**Computed values for films that contain antimony: mean nearest-neighbour distance and band gap**

We look at 7 films that contain antimony in this table. The columns hold the mean nearest-neighbour distance and band gap. Every value was calculated with the unnamed code using LDA.

```
crystal           crystal structure                    film  mean nearest-neighbour distance (Å)  band gap (eV)
InSb(110)               zinc blende                   4.6 Å                                2.752           1.00
GaSb(11-20)                       –  8 Å, Sb at the surface                                2.596           0.87
GaInSbAs(11-20)                 R3m                   8.5 Å                                2.538           0.74
Li3Sb(11-20)               P6_3/mmc                  11.4 Å                                2.615           0.67
Al2InBSb4(11-20)                R3m                  10.5 Å                                2.497           0.31
Ni3Sn2Sb2(001)                 C2/m                   5.0 Å                                2.534           0.00
Ga2SbN(110)                       –   9 Å, N at the surface                                2.165           0.00
```

Start with the extremes. InSb(110) has the largest mean nearest-neighbour distance in the table, at 2.752 Å. Ga2SbN(110) has the smallest, at 2.165 Å. Now compare mean nearest-neighbour distance and band gap. Crystals with a larger mean nearest-neighbour distance mostly have a larger band gap as well. This is a tendency, not a strict rule. Not every pair follows the trend. For Li3Sb(11-20) the mean nearest-neighbour distance is 2.615 Å and the band gap is 0.67 eV. For GaSb(11-20) they are 2.596 Å and 0.87 eV. So Li3Sb(11-20) has the larger mean nearest-neighbour distance, but its band gap is smaller. Compare GaInSbAs(11-20) and Ni3Sn2Sb2(001). Their mean nearest-neighbour distance is nearly the same: 2.538 Å and 2.534 Å. Their band gap is clearly not: 0.74 eV and 0.00 eV.